For this report I calculated the electron affinity, band gap and ionisation energy of 6 films that contain sodium, using LDA in Quantum ESPRESSO 7.5, and the results are gathered in the table below. The crystal structures had already been relaxed with r2SCAN before these calculations were done.

| crystal | crystal structure | film | electron affinity (eV) | band gap (eV) | ionisation energy (eV) |
|---|---|---|---|---|---|
| NaBF4(100) | Cmcm | 10.2 Å | 1.98 | 7.76 | 9.739 |
| NaReO4(001) | I4_1/a | 11.5 Å | 4.87 | 3.47 | 8.342 |
| NaMoO3F(010) | P2_1/m | 3.7 Å | 4.55 | 3.79 | 8.333 |
| Na2PtH6(110) | Fm-3m | 10.2 Å | 2.87 | 3.45 | 6.318 |
| NaSbO2(001) | C2/c | 10.9 Å | 3.35 | 1.68 | 5.036 |
| Na3Sb(0001) | P6_3/mmc | 19.1 Å | 2.57 | 0.44 | 3.011 |

- Of the crystals in the table, NaBF4(100) has the highest ionisation energy (9.739 eV) and Na3Sb(0001) has the lowest ionisation energy (3.011 eV).
- Crystals whose band gap is larger mostly turn out to have a higher ionisation energy as well.
- One exception concerns NaMoO3F(010) and NaReO4(001). The band gap is larger for NaMoO3F(010) (3.79 eV) than for NaReO4(001) (3.47 eV), while the ionisation energy of NaMoO3F(010), at 8.333 eV, is lower than that of NaReO4(001), at 8.342 eV.